The numbers below are calculated, not measured. They give transverse speed of sound and maximum zone-centre phonon frequency without LO shift for 8 crystals that contain nitrogen, from PET-OMat-S runs in UPET 0.3.1.

\begin{tabular}{lrrr}
\hline
crystal & structure & transverse speed of sound (km/s) & max. phonon at Γ, no LO shift (cm⁻¹) \\
\hline
ZrHf3N4 & Pm-3m & 3.3 & 496.65 \\
Zr2Ti2VN5 & R3m & 4.7 & 561.39 \\
Hf2VCN2 & P3m1 & 3.7 & 639.98 \\
AlInSbN & P3m1 & 1.9 & 642.47 \\
Sc4AlN5 & C2/m & 5.9 & 646.74 \\
Zr3CN2 & P-3m1 & 4.5 & 663.75 \\
Ge3Sn3N8 & C2 & 3.3 & 783.64 \\
TiMoHN & R3m & 4.1 & 944.36 \\
\hline
\end{tabular}

Sorting by transverse speed of sound doesn't put the maximum zone-centre phonon frequencies without LO shift in any clear order. The mean maximum zone-centre phonon frequency without LO shift is 573.93 cm⁻¹ for the 3 crystals that contain zirconium. For all others it is 731.44 cm⁻¹.